**Worked example: mean nearest-neighbour distance and Young's modulus of crystals of three elements**

The following table contains calculated values of mean nearest-neighbour distance and Young's modulus for 18 crystals of three elements. The calculations were carried out in CP2K with rev-vdW-DF2.

```
crystal       structure  mean nearest-neighbour distance (Å)  Young's modulus (GPa)
Mg2ZnAg         Heusler                                 2.87                   60.7
Hg2TeSe             R3m                                 2.75                   29.2
MoSeS             P-3m1                                 2.47                   86.4
TiNbN2           P4/mmm                                 2.17                  416.6
LiPd2Sn         Heusler                                 2.76                   50.0
As2SeS2              Cm                                 2.46                   53.6
YSc2N3             Immm                                 2.27                  340.5
La4Se3S           Pm-3m                                 3.02                   83.5
LiPd2Sb         Heusler                                 2.78                   66.1
Sc3GaC            Pm-3m                                 2.41                  204.5
Li2InAg           F-43m                                 2.85                   49.0
BaPd2P2          I4/mmm                                 2.65                  113.7
Mg2AlIn            P2/m                                 3.06                   48.7
Li2NiO2            Immm                                 1.92                  128.0
Cd2Bi2Se5         P-3m1                                 2.88                   58.8
YAuSn      half-Heusler                                 2.91                  108.2
Sc3InC            Pm-3m                                 2.45                  198.9
Si2GeSn           P-4m2                                 2.50                  106.0
```

A larger mean nearest-neighbour distance mostly goes with a lower Young's modulus in this table, but not in every case. An exception to this tendency is formed by La4Se3S and Hg2TeSe. The mean nearest-neighbour distance of La4Se3S is larger (3.02 Å against 2.75 Å), yet its Young's modulus (83.5 GPa) is higher than that of Hg2TeSe (29.2 GPa). The lowest Young's modulus in this set, 29.2 GPa, belongs to Hg2TeSe, and the highest Young's modulus, 416.6 GPa, belongs to TiNbN2. A mean Young's modulus of 248.0 GPa is found for the 3 crystals that contain scandium, and one of 97.2 GPa for all the others.